**Crystals of space group Pm: volume per atom and shear modulus**

We calculated the volume per atom and shear modulus of 19 crystals of space group Pm with PET-OMat-S, using UPET. The table collects the results.

| crystal | volume per atom (Å³) | shear modulus (GPa) |
|---|---|---|
| Fe3NiB4 | 7.934 | 141 |
| Fe3CoNi4 | 10.585 | 101 |
| Nb2W3C2N3 | 10.749 | 233 |
| HfTiCN | 11.110 | 160 |
| Co6NiPd | 11.495 | 91 |
| CoNiRhRu | 12.610 | 105 |
| CoRh | 12.700 | 107 |
| Si5GeP2N6 | 13.501 | 70 |
| AlGa2BP2N2 | 13.808 | 80 |
| PtRu3Si3Ge | 14.327 | 92 |
| CoPt3Si2Ge2 | 15.139 | 62 |
| Pt2Ir2SiGe3 | 16.060 | 72 |
| FeMoBiP | 17.031 | 38 |
| In2B2AsP3 | 18.600 | 27 |
| Nb2Mo2Se5S | 19.591 | 36 |
| Al3Ga4InAs8 | 24.393 | 36 |
| Al4Ga2Sb3P3 | 25.220 | 33 |
| Al2Ga4Sb3P3 | 25.267 | 34 |
| Al2Ga5In3As10 | 25.433 | 33 |

Crystals with a larger volume per atom mostly have a lower shear modulus. Al2Ga4Sb3P3 and In2B2AsP3 go against this. Al2Ga4Sb3P3 has the larger volume per atom, 25.267 Å³ to 18.600 Å³, while its shear modulus of 34 GPa is higher than the 27 GPa of In2B2AsP3.

Compare Nb2W3C2N3 with Fe3NiB4 as well. The volume per atom is larger for Nb2W3C2N3 (10.749 Å³) than for Fe3NiB4 (7.934 Å³), and still the shear modulus of Nb2W3C2N3 is higher: 233 GPa against 141 GPa. If we group by whether the crystals contain gallium, the 5 that do average 22.824 Å³ in volume per atom, and the others 13.674 Å³.